### Change in volume per atom, maximum gap near the Fermi level and distance to the site's neighbours for a set of point defects in crystals that contain iodine

The following table collects calculated values of the change in volume per atom, maximum gap near the Fermi level and distance to the site's neighbours for 14 point defects in crystals that contain iodine. Each value was obtained with PBE+D3(BJ), as implemented in VASP 6.6.1.

| crystal | crystal structure | defect | change in volume (%) | max. gap near the Fermi level (eV) | mean distance to neighbours (Å) |
|---|---|---|---|---|---|
| Bi4I3Br | Cm | Si-doped, cell of 24 atoms | −2.074 | 0.24 | 2.85 |
| GaCuI4 | C2/m | 25% Si | 0.967 | 1.21 | 2.87 |
| CdHgI4 | P-4m2 | 12.5% Te | −2.182 | 0.72 | 2.78 |
| BiI | C2/m | Pb-doped, cell of 24 atoms | −0.522 | 0.36 | 3.20 |
| LuIO | P4/nmm | S-doped, cell of 24 atoms | −1.885 | 3.11 | 3.61 |
| CuI | P3m1 | 16.7% Te | −1.845 | 0.77 | 2.58 |
| Mg2IBr3 | P3m1 | 11.1% S | −1.345 | 3.11 | 2.44 |
| SbSI | Pnma | Bi-doped, cell of 24 atoms | 0.456 | 1.53 | 2.74 |
| Cd2PI | R3m | S-doped, cell of 28 atoms | 0.830 | 0.23 | 2.59 |
| BiIO | P4/nmm | Cd-doped, cell of 24 atoms | 0.406 | 1.84 | 2.39 |
| MgI2 | CdI2 type | Br-doped, cell of 27 atoms | −0.897 | 3.60 | 2.72 |
| Sb2SeSI2 | Pmc2_1 | Te-doped, cell of 24 atoms | 1.792 | 1.15 | 2.91 |
| BiSbS2I2 | Pmc2_1 | Ge-doped, cell of 24 atoms | −1.223 | 1.32 | 2.42 |
| HgIBr | P-4m2 | Ag-doped, cell of 24 atoms | −2.324 | 1.12 | 2.65 |

The distance to the site's neighbours ranges from 2.39 Å for Cd-doped BiIO to 3.61 Å for S-doped LuIO. There is no discernible relation between the maximum gap near the Fermi level and the distance to the site's neighbours in these data.